For 11 crystals of three elements, the table gives the volume per atom and minimum optical phonon frequency. The calculations used PBE as implemented in CP2K.

```
crystal            volume per atom (Å³)  min. optical phonon at Γ (cm⁻¹)
Pd8PI (P-4)                       16.93                               51
AlIn2N3 (I-4m2)                   14.19                              102
LaRu2Si2 (I4/mmm)                 18.10                              119
TiTaSi2 (P-6m2)                   15.51                              132
ZrNbN2 (P4/mmm)                   11.44                              156
AlGa2Sb3 (Imm2)                   30.32                               58
HfSn3O8 (Cmmm)                    12.76                               98
Hf2SN2 (P6_3/mmc)                 14.18                               51
Al2GaN3 (P3m1)                    11.06                              163
In2ICl (P4/mmm)                   39.73                              -56
ScAlO3 (R32)                      10.32                              201
```

The volume per atom tends to fall as the minimum optical phonon frequency rises. Compare LaRu2Si2 and Hf2SN2. The minimum optical phonon frequency is 119 cm⁻¹ for LaRu2Si2 and 51 cm⁻¹ for Hf2SN2. The volume per atom of LaRu2Si2, 18.10 Å³, is nevertheless larger than that of Hf2SN2, 14.18 Å³. In2ICl has the largest volume per atom, at 39.73 Å³, and ScAlO3 the smallest, at 10.32 Å³.

Densities from PBE are usually slightly too low, because the volumes it gives are slightly larger than measured. The table lists imaginary frequencies as negative numbers. Where one appears, the structure is unstable as given.